The table below lists the formation energies of 16 crystals of space group Pm that contain phosphorus, calculated with PBEsol in GPAW. Mean atomic masses are also listed. They follow from the formula of each crystal rather than from the calculations.

```
crystal,mean atomic mass (u),formation energy (eV/atom)
TaNb2PO10,39.8,-2.435
ScCo3Rh3P4,59.5,-0.875
K4Na4AsPCl2,35.4,-0.811
VCo4W3P4,80.2,-0.642
TaNb3BiAsP2,100.7,-0.568
Al2B2PN3,18.6,-0.566
MgZnPI,61.9,-0.495
Al8As5P3,42.7,-0.480
Cd4AsPCl2,78.3,-0.335
Al2In2SbP3,62.3,-0.233
In3AsP2,80.2,-0.213
Cu4BiAs2PS4,64.4,-0.169
Ru3Mo3P2,81.6,-0.168
In3SbP2,88.0,-0.140
Al3In3Sb5P,88.8,-0.120
Ru3W3P2,114.6,-0.097
```

The data suggest that mean atomic mass and formation energy are linked, in the sense that a higher formation energy is mostly found together with a higher mean atomic mass. A counterexample is provided by TaNb3BiAsP2 and Cu4BiAs2PS4. The former has the higher mean atomic mass, 100.7 u as opposed to 64.4 u, but the lower formation energy, -0.568 eV/atom as opposed to -0.169 eV/atom. The comparison between ScCo3Rh3P4 and Al2B2PN3 yields an additional exception, since ScCo3Rh3P4 combines the higher mean atomic mass (59.5 u versus 18.6 u) with a formation energy that is lower than that of Al2B2PN3 (-0.875 eV/atom versus -0.566 eV/atom). The crystals Ru3W3P2 and TaNb2PO10 mark the two ends of the range in formation energy, with -0.097 eV/atom and -2.435 eV/atom, respectively.